The density of states near the Fermi level and change in volume per atom of 11 hafnium-doped crystals that contain nitrogen were computed with PBE in VASP. The table collects the results.

| crystal | crystal structure | defect | DOS within 0.4 eV of the Fermi level (states/eV per atom) | change in volume (%) |
|---|---|---|---|---|
| TaNbN2 | P-6 | Hf-doped, cell of 36 atoms | 0.11 | 0.366 |
| Zr3TiN4 | R-3m | Hf-doped, cell of 32 atoms | 0.36 | -0.225 |
| TiTaCN | P4/mmm | Hf-doped, cell of 32 atoms | 0.35 | 1.330 |
| TiNbN2 | Pmm2 | Hf-doped, cell of 32 atoms | 0.59 | 0.721 |
| NbW2CN2 | P3m1 | Hf-doped, cell of 24 atoms | 0.24 | 0.837 |
| Ti2CN | R-3m | Hf-doped, cell of 28 atoms | 0.32 | 1.861 |
| Zr2TiN3 | P2/m | Hf-doped, cell of 24 atoms | 0.39 | -0.230 |
| Ta2W3N5 | P-6m2 | Hf-doped, cell of 40 atoms | 0.36 | 0.563 |
| ZrN | rock salt | Hf-doped, cell of 32 atoms | 0.32 | -0.230 |
| Ta2NbN3 | P-6 | Hf-doped, cell of 36 atoms | 0.10 | 0.461 |
| NbMoN2 | P6_3/mmc | Hf-doped, cell of 32 atoms | 0.32 | 0.528 |

Of all entries, Hf-doped TiNbN2 has the highest density of states near the Fermi level (0.59 states/eV per atom). Hf-doped Ta2NbN3 has the lowest (0.10 states/eV per atom). In this set, the density of states near the Fermi level does not follow the change in volume per atom in any clear way. The mean density of states near the Fermi level is 0.40 states/eV per atom over the 5 crystals that contain titanium and 0.24 states/eV per atom over the remaining ones.